# Crystals of three elements and their formation energy, mean nearest-neighbour distance, density of states near the Fermi level and density

The table lists 12 crystals of three elements together with their formation energy, mean nearest-neighbour distance, density of states near the Fermi level and density, as calculated with LDA in Quantum ESPRESSO.

| crystal | structure | formation energy (eV/atom) | mean nearest-neighbour distance (Å) | DOS within 0.2 eV of the Fermi level (states/eV per atom) | density (g/cm³) |
|---|---|---|---|---|---|
| Nb2WMo | P2/m | -0.077 | 2.75 | 0.6 | 12.06 |
| NbWO4 | Cmmm | -2.566 | 1.98 | 0.5 | 8.49 |
| Al2Ru3Mo3 | R32 | -0.168 | 2.47 | 0.8 | 9.54 |
| TiAlMo2 | Heusler | -0.008 | 2.67 | 1.4 | 7.52 |
| NbGeO4 | I-4m2 | -2.332 | 1.96 | 0.4 | 5.24 |
| HfMoC | P3m1 | -0.473 | 2.15 | 0.7 | 11.71 |
| PtIrSi | half-Heusler | -0.696 | 2.42 | 0.3 | 15.83 |
| SrPtAs | P6_3/mmc | -1.021 | 2.71 | 0.7 | 8.80 |
| Ti3TaC4 | P-43m | -0.140 | 2.02 | 0.4 | 6.05 |
| SrPt2O6 | P-31m | -1.351 | 2.01 | 1.1 | 7.89 |
| Cu2IBr3 | P-6m2 | -0.399 | 2.44 | 0.9 | 5.42 |
| Co2RuSi6 | P-3m1 | -0.507 | 2.27 | 0.3 | 5.52 |

Where the formation energy is higher, the mean nearest-neighbour distance is usually larger too. The trend does not hold for Ti3TaC4 compared with SrPtAs. With -0.140 eV/atom against -1.021 eV/atom, Ti3TaC4 has the higher formation energy, but its mean nearest-neighbour distance of 2.02 Å is smaller than that of SrPtAs, which is 2.71 Å.